**Computed formation energy and band gap of crystals that contain bismuth**

For 12 crystals that contain bismuth, the table gives the formation energy and band gap. These values come from calculations with rev-vdW-DF2, carried out in VASP.

```
crystal       structure  formation energy (eV/atom)  band gap (eV)
WMoBi2Br2         P-6m2                       0.248            0.0
GaBBiAs             R3m                       0.222            0.0
Bi4SeS            P-3m1                      -0.187            0.0
PbBi2Te4           R-3m                      -0.275            0.4
Bi4Se3             R-3m                      -0.276            0.0
Bi6Te3Se2S4          Cm                      -0.322            0.9
GeSnBi2Se5          R3m                      -0.341            0.0
Bi3SbTeSe3S2         Cm                      -0.366            0.3
Bi2Sb6SeS11          Pm                      -0.376            0.3
Bi3SbS8              Cm                      -0.402            1.0
BiTeCl           P6_3mc                      -0.652            1.1
ScGeBi3S7          P3m1                      -0.759            0.9
```

Of all the crystals listed, WMoBi2Br2 has the highest formation energy (0.248 eV/atom) and ScGeBi3S7 the lowest (-0.759 eV/atom). The band gap and the formation energy tend to run against each other. Where the band gap is larger, the formation energy is mostly lower. PbBi2Te4 does not fit this tendency: its band gap is larger than that of GeSnBi2Se5 (0.4 eV against 0.0 eV), yet its formation energy is higher (-0.275 eV/atom against -0.341 eV/atom). Another case runs against the tendency. Bi6Te3Se2S4 has a larger band gap than Bi2Sb6SeS11, 0.9 eV compared with 0.3 eV, but its formation energy of -0.322 eV/atom is higher than the -0.376 eV/atom found for Bi2Sb6SeS11.